Calculated density, mean nearest-neighbour distance and band gap of crystals that contain bromine

This table holds calculated density, mean nearest-neighbour distance and band gap for 13 crystals that contain bromine. The calculations were done in VASP 6.6.1 at the r2SCAN+D3(BJ) level. Unlike the other columns, the mean atomic mass is taken from the formula, not from the calculations.

| crystal | structure | density (g/cm³) | mean atomic mass (u) | mean nearest-neighbour distance (Å) | band gap (eV) |
|---|---|---|---|---|---|
| HgBr2 | P4_2/nmc | 6.0 | 120.1 | 2.6520 | 1.7 |
| H6C6Br3N | P2_1/m | 2.5 | 20.7 | 1.2993 | 3.7 |
| LiBr | rock salt | 3.7 | 43.4 | 2.6999 | 6.2 |
| InBr3 | P2_1/c | 4.3 | 88.6 | 2.5037 | 2.9 |
| ZrBrN | Pmmn | 4.8 | 61.7 | 2.3460 | 2.2 |
| CsCaBr3 | cubic perovskite | 3.8 | 82.5 | 3.0715 | 5.2 |
| CsKGe2Br6 | Pm | 3.8 | 79.7 | 2.6909 | 3.4 |
| NbBrN | Pmn2_1 | 4.9 | 62.3 | 2.1302 | 0.0 |
| ZrBr3 | P6_3/mcm | 4.5 | 82.7 | 2.6953 | 0.0 |
| SbBr3 | R-3 | 4.2 | 90.4 | 2.6211 | 2.9 |
| Sr2CuBr2O2 | I4/mmm | 5.2 | 61.5 | 2.4719 | 0.0 |
| CsPbBrCl2 | P4/mmm | 4.3 | 98.2 | 3.0828 | 2.1 |
| RuBr3 | P6_3/mcm | 5.4 | 85.2 | 2.4971 | 0.0 |

Crystals with a higher density mostly have a smaller band gap. The tendency does not hold for HgBr2 and NbBrN. With 6.0 g/cm³ against 4.9 g/cm³, HgBr2 has the higher density, but with 1.7 eV against 0.0 eV, its band gap is larger.

Calculations of this kind do not show whether all of these crystals can be made, and some of them exist only on paper.